# Films with (111) faces: calculated mean nearest-neighbour distance, ionisation energy and band gap

Listed here are 9 films with (111) faces together with their mean nearest-neighbour distance, ionisation energy and band gap, as calculated in VASP 6.6.1 at the r2SCAN level.

| crystal | crystal structure | film | mean nearest-neighbour distance (Å) | ionisation energy (eV) | band gap (eV) |
|---|---|---|---|---|---|
| Mg2Si(111) | antifluorite | 11.0 Å | 2.704 | 3.4 | 0.8 |
| Cs2SnI6(111) | Fm-3m | 6.7 Å | 3.130 | 6.0 | 1.0 |
| Mg2Ge(111) | antifluorite | 7.4 Å | 2.714 | 3.4 | 1.0 |
| Rb2PtI6(111) | Fm-3m | 6.4 Å | 2.936 | 5.8 | 1.2 |
| Rb2PdCl6(111) | Fm-3m | 17.1 Å | 2.585 | 7.0 | 1.5 |
| Rb2SnBr6(111) | Fm-3m | 12.3 Å | 2.856 | 6.6 | 1.9 |
| Cs2SeBr6(111) | Fm-3m | 12.3 Å | 2.858 | 6.5 | 2.3 |
| Cs2SnCl6(111) | Fm-3m | 6.0 Å | 2.711 | 7.1 | 3.5 |
| CaCl2(111) | fluorite | 15.3 Å | 2.902 | 7.7 | 5.6 |

Crystals with a higher ionisation energy generally have a larger band gap as well, though not without exception. Rb2PdCl6(111) and Cs2SeBr6(111) run against this trend. The ionisation energy of Rb2PdCl6(111) is higher (7.0 eV versus 6.5 eV), while its band gap is smaller (1.5 eV versus 2.3 eV). Splitting the table, the 3 crystals that contain chlorine give a mean ionisation energy of 7.3 eV, while the others give 5.3 eV.